**A comparison of maximum gap near the Fermi level and maximum shift of a host atom among point defects in crystals that contain aluminium**

The maximum gap near the Fermi level and maximum shift of a host atom shown below for 16 point defects in crystals that contain aluminium were calculated with PBEsol, with every run done in VASP 6.6.1.

```
crystal     crystal structure                                                                      defect  max. gap near the Fermi level (eV)  max. shift of a host atom (Å)
AlInO3                    R3c                                                In vacancy, cell of 39 atoms                                 2.3                           0.19
AlSb                 wurtzite  H interstitial, +0.8% biaxial strain in the (0001) plane, cell of 37 atoms                                 0.7                           0.68
AlAsO4                    I-4                                                 O vacancy, cell of 29 atoms                                 3.8                           0.55
Al2GaN3                 P-3m1                                            N interstitial, cell of 25 atoms                                 2.4                           0.58
ScAl2GaO6                  R3                                         Ga-on-Sc antisite, cell of 40 atoms                                 4.3                           0.11
Y2ScAlN4                 P2/m                    N vacancy (next to 1 Al, 2 Sc and 3 Y), cell of 31 atoms                                 0.6                           0.15
ZnAlGaO4                  R3m                                         Ga-on-Zn antisite, cell of 28 atoms                                 1.9                           0.10
Al3InO6                    R3                                                In vacancy, cell of 39 atoms                                 3.6                           0.24
AlGaO3                     Cm                           Al-on-Ga antisite (6-fold site), cell of 30 atoms                                 3.2                           0.08
Al5GaAs2P4                 Cm                        As vacancy (next to 2 Al and 2 Ga), cell of 35 atoms                                 0.6                           0.44
AlCuCl4                 P-42c                                                Cu vacancy, cell of 23 atoms                                 3.6                           0.10
Al3Ga4As7                  C2                                            O interstitial, cell of 29 atoms                                 0.9                           0.74
MgAl2C2                 P-3m1                                         Mg-on-Al antisite, cell of 30 atoms                                 1.7                           0.11
AlGaIn2O6               P-6m2                                  O vacancy (next to 1 Al), cell of 29 atoms                                 0.9                           0.17
MgZnAl4O8               F-43m                         O vacancy (next to 3 Al and 1 Mg), cell of 27 atoms                                 2.4                           0.19
ScAl3N4                 Pm-3m                                         Sc-on-Al antisite, cell of 32 atoms                                 1.3                           0.09
```

Among the crystals that contain oxygen, 8 in number, the mean maximum gap near the Fermi level is 2.8 eV, against 1.5 eV among the others. We see no consistent pattern linking maximum gap near the Fermi level to maximum shift of a host atom among these crystals.